# Grüneisen parameter and density of crystals that contain carbon

Here you find 9 crystals that contain carbon with their Grüneisen parameter and density, all calculated with PBEsol using Quantum ESPRESSO 7.5.

\begin{tabular}{lrr}
\hline
crystal & Grüneisen parameter at 300 K & density (g/cm³) \\
\hline
VC (rock salt) & 1.922 & 5.997 \\
HfNbC2 (P4/mmm) & 1.792 & 10.589 \\
Hf4CN3 (Pm-3m) & 1.766 & 13.760 \\
ZrHfC2 (P4/mmm) & 1.591 & 9.772 \\
ZrC (rock salt) & 1.580 & 6.742 \\
TiVC2 (P-6m2) & 1.142 & 4.647 \\
CO2 (P4\_32\_12) & 0.884 & 3.226 \\
SiC (P6\_3mc) & 0.696 & 3.221 \\
Si7C (P-43m) & 0.355 & 2.524 \\
\hline
\end{tabular}

The Grüneisen parameter ranges from 0.355 for Si7C up to 1.922 for VC. I see a tendency for Grüneisen parameter and density to go up together, with some exceptions. Not every pair fits. The density of VC is lower than that of Hf4CN3 (5.997 g/cm³ against 13.760 g/cm³), although the Grüneisen parameter of VC is larger (1.922 against 1.766). The 3 crystals that contain hafnium have a mean Grüneisen parameter of 1.716. For the others the mean is 1.097.